This table holds calculated density of states near the Fermi level and Fermi velocity for 6 crystals of space group Amm2. The calculations used LDA and were run in GPAW 26.7.0. Before these calculations, all structures had been relaxed with rev-vdW-DF2. Unlike the other columns, the mean atomic mass follows directly from the formula.

| crystal | mean atomic mass (u) | DOS within 0.2 eV of the Fermi level (states/eV per atom) | mean Fermi velocity (×10⁵ m/s) |
|---|---|---|---|
| SnPbSbH | 112 | 0.4 | 10.16 |
| AlCuSe2 | 62 | 0.2 | 8.53 |
| HgSnTeS | 120 | 0.3 | 7.04 |
| SnPbSbCl | 121 | 0.3 | 6.84 |
| SnPbSbF | 117 | 0.4 | 6.18 |
| Au2ICl | 139 | 0.2 | 4.22 |

For SnPbSbH the Fermi velocity is 10.16 ×10⁵ m/s, the highest value here. For Au2ICl it is 4.22 ×10⁵ m/s, the lowest value. Where the Fermi velocity is higher, the mean atomic mass is mostly lower. SnPbSbH and AlCuSe2 go against this tendency. SnPbSbH has the higher Fermi velocity of the two (10.16 ×10⁵ m/s against 8.53 ×10⁵ m/s). Yet its mean atomic mass is higher: 112 u against 62 u.